In the table, 7 crystals with the fluorite structure are listed together with their band gaps, obtained from WC calculations performed in GPAW. These calculations start from structures relaxed with a different method, PBEsol. Mean atomic masses were derived from the formulas and are not outputs of the calculations.

```
crystal  mean atomic mass (u)  band gap (eV)
SiO2                     20.0          1.924
CoSi2                    38.4          0.000
ZrO2                     41.1          3.159
SrCl2                    52.8          5.312
CeO2                     57.4          1.953
BaCl2                    69.4          5.569
HfO2                     70.2          3.672
```

The band gaps range from 0.000 eV for CoSi2 to 5.569 eV for BaCl2. A broad positive relation between band gap and mean atomic mass is observed: a larger band gap mostly goes with a higher mean atomic mass. Compare SiO2 and CoSi2: the band gap is larger for SiO2 (1.924 eV against 0.000 eV), whereas the mean atomic mass of SiO2 is lower (20.0 u against 38.4 u). This does not follow the tendency.